We used GPAW with HSE06@PBE to calculate the band gap and ionisation energy of 11 films with (001) faces, and the table summarizes what came out. Before the calculations, the structures were relaxed with a different method, PBEsol.

| crystal | crystal structure | film | band gap (eV) | ionisation energy (eV) |
|---|---|---|---|---|
| Al2Si2O7(001) | C2/c | 4.4 Å | 5.6 | 7.667 |
| TaAgS3(001) | Pnma | 18.4 Å | 1.4 | 6.283 |
| ZrNF(001) | P2_1/c | 5.3 Å | 2.3 | 3.581 |
| Si(001) | diamond | 16.3 Å, H-capped | 1.5 | 5.187 |
| HfGeO4(001) | I4_1/a | 10.4 Å | 5.6 | 8.878 |
| Ca3AsN(001) | Pnma | 6.6 Å | 1.1 | 2.627 |
| LiF(001) | – | 10 Å, Li at the surface | 8.7 | 9.443 |
| CaMgO4(001) | P2_1/c | 5.2 Å | 5.0 | 6.028 |
| AgCl(001) | rock salt | 10.9 Å | 2.6 | 6.551 |
| SnO2(001) | rutile | 8.0 Å | 2.2 | 7.862 |
| K2Na3Cl5(001) | – | 14 Å, K at the surface | 5.9 | 6.563 |

The ionisation energy is highest for LiF(001) (9.443 eV) and lowest for Ca3AsN(001) (2.627 eV). There is a general tendency for the band gap to be larger where the ionisation energy is higher. TaAgS3(001) and ZrNF(001) run against this tendency. Although the ionisation energy of TaAgS3(001) is higher, 6.283 eV as against 3.581 eV, its band gap (1.4 eV) is smaller than that of ZrNF(001) (2.3 eV). The comparison of SnO2(001) and CaMgO4(001) does not fit the tendency either, since SnO2(001) has the higher ionisation energy, 7.862 eV against 6.028 eV, while its band gap is smaller, 2.2 eV against 5.0 eV for CaMgO4(001). AgCl(001) and K2Na3Cl5(001) have nearly the same ionisation energy (6.551 eV and 6.563 eV), yet their band gap differs clearly, 2.6 eV against 5.9 eV. The mean ionisation energy is 7.609 eV among the 4 crystals that contain oxygen and 5.748 eV among those that do not.